**Worked example: Debye temperature and Young's modulus of crystals that contain platinum**

The following table contains calculated values of Debye temperature and Young's modulus for 11 crystals that contain platinum. The calculations were carried out in the unnamed plane-wave code with PBEsol. It should be kept in mind that the mean atomic mass follows from the formula and is not a result of the calculations.

| crystal | structure | mean atomic mass (u) | elastic Debye temperature (K) | Young's modulus (GPa) |
|---|---|---|---|---|
| Pt2Sn3 | P6_3/mmc | 149.26 | 203.57 | 90.2 |
| PtSnSe4 | Imma | 104.95 | 204.21 | 56.6 |
| PtSnSb | Pmn2_1 | 145.18 | 213.61 | 93.1 |
| PtTe2 | CdI2 type | 150.09 | 223.86 | 99.0 |
| Sc4GaPt3 | R-3m | 104.35 | 255.91 | 105.9 |
| Ta3Pt | Pm-3n | 184.48 | 307.18 | 266.9 |
| TiPtSi2 | Pmmm | 74.78 | 308.08 | 120.0 |
| PdPtSiGe | Pmc2_1 | 100.55 | 328.33 | 172.7 |
| TiPtMo2 | P4_2/mmc | 108.71 | 373.59 | 243.3 |
| VPt2 | Immm | 147.03 | 382.55 | 345.9 |
| PtWMo2 | P4/mmm | 142.71 | 389.00 | 342.0 |

The highest Young's modulus in the table is found for VPt2 (345.9 GPa), and the lowest Young's modulus for PtSnSe4 (56.6 GPa). In general, the Young's modulus tends to be higher where the Debye temperature is higher. This is a tendency, not a strict rule.

Not all crystals follow the trend, as PdPtSiGe and Ta3Pt show. The Debye temperature is higher for PdPtSiGe (328.33 K versus 307.18 K), but the Young's modulus of PdPtSiGe, 172.7 GPa, is lower than that of Ta3Pt, 266.9 GPa. The Debye temperature of Ta3Pt (307.18 K) is close to that of TiPtSi2 (308.08 K). Their Young's modulus, however, differs clearly, with 266.9 GPa for Ta3Pt against 120.0 GPa for TiPtSi2. A mean Young's modulus of 80.0 GPa is found for the 3 crystals that contain tin, and one of 212.0 GPa for all the others.